The transverse speed of sound and elastic constant C44 of crystals that contain nickel

The table brings together 12 crystals that contain nickel and their transverse speed of sound and elastic constant C44, every figure the result of a calculation with EAM, run in LAMMPS.

| crystal | structure | transverse speed of sound (km/s) | C44 (GPa) |
|---|---|---|---|
| NiPt2W | P4/mmm | 1.6 | 80.7 |
| Fe4CoNi5 | P4/mmm | 2.6 | 105.6 |
| Ni7Au | Fm-3m | 2.5 | 100.6 |
| Ni7Pd | Fm-3m | 2.8 | 109.4 |
| Co5NiCu2 | P4/mmm | 2.7 | 99.2 |
| Co3Ni3Cu2 | P4mm | 2.9 | 108.9 |
| Fe4Co3Ni | I4/mmm | 2.7 | 122.7 |
| CoNiCu2 | I-4m2 | 2.8 | 102.9 |
| Fe2CoNi | P4mm | 2.3 | 96.8 |
| CoNi2Pd | P3m1 | 2.4 | 45.2 |
| Fe3Co4Ni5 | P4/mmm | 2.7 | 108.1 |
| FeCo4Ni4 | I4/mmm | 2.8 | 110.1 |

On the whole, crystals with a higher transverse speed of sound also have a higher elastic constant C44, though the rule is not strict. One pair that breaks the pattern is Co3Ni3Cu2 and Fe4Co3Ni. Although Co3Ni3Cu2 has a higher transverse speed of sound (2.9 km/s, compared with 2.7 km/s for Fe4Co3Ni), its elastic constant C44 is lower (108.9 GPa, compared with 122.7 GPa). No crystal in the table has an elastic constant C44 above that of Fe4Co3Ni, which comes to 122.7 GPa, and none falls below that of CoNi2Pd, at 45.2 GPa.